**Computed mean nearest-neighbour distance, Poisson's ratio and Young's modulus for crystals that contain iodine**

Calculations with PET-OMat-S+D3(BJ), carried out in UPET 0.3.1, provide the mean nearest-neighbour distance, Poisson's ratio and Young's modulus of the 8 crystals that contain iodine listed in the table below.

```
crystal             mean nearest-neighbour distance (Å)  Poisson's ratio  Young's modulus (GPa)
As4P3I3 (Cm)                                     2.5573           0.2841                   37.2
ZrPI (P3m1)                                      2.6945           0.2231                   46.7
Sb2SeSI2 (Pmc2_1)                                2.7667           0.2720                   29.6
TiPbI6 (R3)                                      2.8108           0.2627                   17.0
LuTlPI (R3m)                                     2.8627           0.1995                   50.8
Cs2V2I3Br3 (P-6m2)                               2.9560           0.3035                   17.1
K4SnI6 (Pbam)                                    3.3335           0.2854                   17.0
RbKIBr (P4/mmm)                                  3.4695           0.2908                   16.5
```

As a general tendency, rather than a rule, the crystals with a higher Young's modulus are those with a lower Poisson's ratio. As4P3I3 departs from this tendency: its Young's modulus is higher than that of TiPbI6 (37.2 GPa against 17.0 GPa), yet its Poisson's ratio is higher (0.2841 against 0.2627). The Poisson's ratio ranges from 0.1995 for LuTlPI to 0.3035 for Cs2V2I3Br3. Among the 3 crystals that contain phosphorus, the Poisson's ratio averages 0.2356, whereas the remaining crystals average 0.2829.